Net spin moment per atom and density calculated for crystals that contain chlorine

Calculations with r2SCAN+rVV10, run in the unnamed plane-wave code, gave the net spin moment per atom and density of 17 crystals that contain chlorine, which are listed in the table.

```
crystal    structure  net moment per atom (μB)  density (g/cm³)
CoCl2           C2/m                     0.000              3.5
VCl2            C2/m                     0.000              3.2
K2CuCl4       P4/mmm                     0.143              2.4
NiIClO8           R3                     0.182              3.9
Rb3Mo2Cl9   P6_3/mmc                     0.286              3.4
Li2ReCl6         R-3                     0.333              3.6
KMnAgCl6        P312                     0.333              2.9
Cu2ReCl6         R-3                     0.333              4.6
Li6MnCl8       Fm-3m                     0.333              2.4
TiCoCl6           R3                     0.375              2.9
Rb3Cr2Cl9   P6_3/mmc                     0.429              3.1
CrAlCl2O2       Pmm2                     0.500              3.3
TiFeCl6           R3                     0.500              2.9
KMnCuCl6        P312                     0.559              2.7
NiCl2           R-3m                     0.667              3.6
VClO            Pmmn                     0.667              3.5
RbFeCl3     P6_3/mmc                     0.800              3.3
```

We compared the 3 crystals that contain potassium with the rest: their mean density was 2.7 g/cm³, compared with 3.4 g/cm³ for the others. In this table, the density and the net spin moment per atom showed no clear relation.